Films that contain oxygen and their electron affinity, ionisation energy and band gap

The table below lists the electron affinity, ionisation energy and band gap of 10 films that contain oxygen, calculated with PBE+D3(BJ) in VASP 6.6.1. All structures had first been relaxed with a separate method, PBE.

```
crystal        crystal structure    film  electron affinity (eV)  ionisation energy (eV)  band gap (eV)
RbLuSO(11-20)                R3m   7.4 Å                     1.8                    4.25          2.434
MgO(110)               rock salt  10.5 Å                     2.6                    4.65          2.015
MgZnO2(11-20)               R-3m   7.6 Å                     3.9                    4.71          0.834
AlBiO3(11-20)                R3c  10.8 Å                     3.4                    5.73          2.366
LaAlO3(100)               I4/mcm  10.8 Å                     2.4                    6.14          3.759
MgSiO3(100)                 C2/m  20.8 Å                     3.4                    6.53          3.142
Ge2N2O(010)               Cmc2_1   8.8 Å                     5.0                    6.58          1.554
Sn3PbO8(010)                Cmmm  10.4 Å                     7.0                    7.21          0.244
GeSnO4(001)                 P2/c   7.6 Å                     6.5                    7.33          0.825
GeO2(0001)                P3_121   9.6 Å                     5.0                    8.24          3.267
```

Start with the extremes: the electron affinity is largest for Sn3PbO8(010), at 7.0 eV, and smallest for RbLuSO(11-20), at 1.8 eV. Where the ionisation energy is higher, the electron affinity is usually larger too. Not every pair follows this. For LaAlO3(100) and MgZnO2(11-20) the ionisation energy is 6.14 eV and 4.71 eV, and the electron affinity is 2.4 eV and 3.9 eV, so LaAlO3(100) has the higher ionisation energy but the smaller electron affinity. The 3 crystals that contain germanium have a mean electron affinity of 5.5 eV, the others one of 3.5 eV.